Below are 9 crystals of space group Imm2 that contain ruthenium with their volume per atom, bulk modulus and Poisson's ratio. All values were calculated with PET-OMat-S using UPET 0.3.1.

| crystal | volume per atom (Å³) | bulk modulus (GPa) | Poisson's ratio |
|---|---|---|---|
| NiPdRuSi6 | 14.8 | 145.1 | 0.426 |
| CoNiRuSi6 | 13.8 | 163.2 | 0.378 |
| CoNi3RuSi10 | 13.5 | 155.7 | 0.367 |
| CoIrRuSi6 | 14.3 | 168.0 | 0.339 |
| CoPdRuSi6 | 14.5 | 143.8 | 0.328 |
| CoCuRu | 12.1 | 175.3 | 0.294 |
| RhRu3 | 13.8 | 284.7 | 0.266 |
| CoNiRu | 11.6 | 203.8 | 0.254 |
| CoRhRu | 12.8 | 208.4 | 0.225 |

Values of Poisson's ratio range from 0.225 for CoRhRu to 0.426 for NiPdRuSi6. The bulk modulus and the Poisson's ratio broadly run in opposite directions: crystals with a higher bulk modulus generally have a lower Poisson's ratio. Compare CoNiRuSi6 with CoPdRuSi6: the bulk modulus is 163.2 GPa against 143.8 GPa, so higher for CoNiRuSi6, while the Poisson's ratio of CoNiRuSi6 is higher, 0.378 against 0.328.